This table gives calculated values of the band gaps for 11 crystals that contain nitrogen. The calculations used r2SCAN as implemented in GPAW. Structural relaxation was done beforehand with PBEsol, a different method from that of the calculations themselves. The column for mean atomic mass is derived from the formula rather than from the calculations.

```
crystal	structure	mean atomic mass (u)	band gap (eV)
LiAgH4N2	Fdd2	18.36	2.999
YN	WC type	51.46	0.192
AlIn2N3	I-4m2	49.77	0.869
Al2BN3	I-4m2	17.80	3.602
CuCSN	R3m	30.41	2.308
Sc2AlN3	R3	26.49	1.777
Ga3PN2	P6_3mc	44.69	0.000
TaNbN2	P-6m2	75.47	0.000
HfNbN2	P-6m2	74.85	0.000
ScAl4BN6	P3m1	20.64	2.742
ZrTiN2	P4/mmm	41.78	0.000
```

On average, the band gap is 2.248 eV for the 4 crystals that contain aluminium and 0.786 eV for the rest. The band gap and the mean atomic mass broadly move in opposite directions: where the band gap is larger, the mean atomic mass is mostly lower. YN and ZrTiN2 go against this tendency. The band gap of YN is larger (0.192 eV against 0.000 eV), while its mean atomic mass is higher: 51.46 u against 41.78 u.